## Volume per atom, maximum atomic spin moment, formation energy and band gap on the k-point mesh of crystals of space group P-3 that contain oxygen

The table lists volume per atom, maximum atomic spin moment, formation energy and band gap on the k-point mesh for 9 crystals of space group P-3 that contain oxygen, calculated with PBE+U in VASP 6.6.1. Zero stands for any gap under 0.1 eV.

| crystal | volume per atom (Å³) | max. spin moment of an atom (μB) | formation energy (eV/atom) | gap on the k-point mesh (eV) |
|---|---|---|---|---|
| Li4Cr5O12 | 9.7 | 2.5 | -2.09 | 0.00 |
| Li2Cr6AgO12 | 10.1 | 2.7 | -2.09 | 0.00 |
| NaLi2V6O12 | 10.2 | 1.5 | -2.46 | 0.00 |
| Li2V6TlO12 | 10.7 | 1.5 | -2.36 | 0.00 |
| CaNi2P2O8 | 13.6 | 1.8 | -2.50 | 4.06 |
| Na14Co2O9 | 14.4 | 2.6 | -1.47 | 1.02 |
| Fe2Ag14O9 | 15.1 | 4.2 | -0.42 | 0.11 |
| BaNi2Ge2O8 | 16.6 | 2.1 | -1.82 | 1.90 |
| K14Mn2O9 | 21.4 | 4.5 | -1.40 | 0.97 |

A larger volume per atom tends to go with a larger band gap on the k-point mesh in this set. Compare K14Mn2O9 with CaNi2P2O8: volume per atom 21.4 Å³ and 13.6 Å³, band gap on the k-point mesh 0.97 eV and 4.06 eV. Here the larger volume per atom comes with the smaller band gap on the k-point mesh.